The table lists the work function and density of states near the Fermi level of 10 films that contain copper, calculated with r2SCAN in the unnamed plane-wave code. Geometries come from a prior relaxation with PBE.

| crystal | crystal structure | film | work function (eV) | DOS within 0.2 eV of the Fermi level (states/eV per atom) |
|---|---|---|---|---|
| CuAsS(010) | Pnma | 3.8 Å | 5.149 | 0.17 |
| Al6Cu4Ag2Pt3(001) | – | 13 Å, Ag at the surface | 3.637 | 0.30 |
| Al5CoCu(001) | – | 13 Å, Cu at the surface | 4.521 | 0.39 |
| NaCu4Sb2(11-20) | R-3m | 10.7 Å | 4.285 | 0.39 |
| AlCu(100) | C2/m | 6.0 Å | 4.260 | 0.41 |
| CuAuSn8(010) | C222 | 12.2 Å | 4.139 | 0.47 |
| CuO(101) | – | 8 Å, O at the surface | 5.504 | 0.69 |
| CuPt(11-20) | R-3m | 8.2 Å | 4.899 | 0.78 |
| Co2Cu(110) | – | 8 Å, Cu at the surface | 4.422 | 0.82 |
| Ti3Ta3Cu2Ru4(10-10) | P-3m1 | 3.8 Å | 3.948 | 0.86 |

Ti3Ta3Cu2Ru4(10-10) shows the highest density of states near the Fermi level in the table (0.86 states/eV per atom). The lowest density of states near the Fermi level belongs to CuAsS(010) (0.17 states/eV per atom). In this set, the density of states near the Fermi level does not follow the work function in any clear way.